Computed transverse speed of sound, volume per atom and density for crystals of space group Imm2

The transverse speed of sound, volume per atom and density shown here for 17 crystals of space group Imm2 were not measured but calculated, with SevenNet-0+D3(BJ) as implemented in SevenNet.

```
crystal     transverse speed of sound (km/s)  volume per atom (Å³)  density (g/cm³)
Mg5SeS4                                 2.92                 22.92             2.38
Hf2SiGeO8                               3.51                 10.64             7.62
Ti2SiSnO8                               4.49                 10.26             5.00
Al2InSb3                                1.74                 31.03             4.76
Zr2SiSnO8                               3.84                 11.57             5.47
Al2Ga2InP5                              2.77                 21.14             3.64
Zn5SeS4                                 2.55                 20.11             4.41
TaNbP2                                  2.98                 15.57             8.95
ZnCd2O3                                 1.87                 15.02             6.23
Al2InAs3                                2.35                 24.48             4.45
Al2InP3                                 3.08                 21.81             3.32
Hf2SiSnO8                               3.44                 11.31             7.73
AlInCu2O4                               2.74                 11.96             5.78
Al5Sb4As                                2.16                 27.67             4.18
Ti2SiGeO8                               4.96                  9.59             4.68
Mg2HgSeS2                               1.83                 24.55             4.42
TaNbN2                                  3.67                 10.80            11.61
```

A tendency was apparent for the volume per atom to be smaller in crystals whose transverse speed of sound was higher. A comparison of Mg5SeS4 and ZnCd2O3 gave a contrary result: Mg5SeS4 had a higher transverse speed of sound (2.92 km/s, against 1.87 km/s for ZnCd2O3), but its volume per atom was larger (22.92 Å³, against 15.02 Å³).

The transverse speed of sound was almost equal for Al2Ga2InP5 (2.77 km/s) and AlInCu2O4 (2.74 km/s), whereas the volume per atom was 21.14 Å³ for the former and 11.96 Å³ for the latter. The transverse speed of sound ranged from 1.74 km/s for Al2InSb3 to 4.96 km/s for Ti2SiGeO8. Among the crystals in the table, 5 contain silicon. Their mean transverse speed of sound was 4.05 km/s, while that of the others was 2.56 km/s.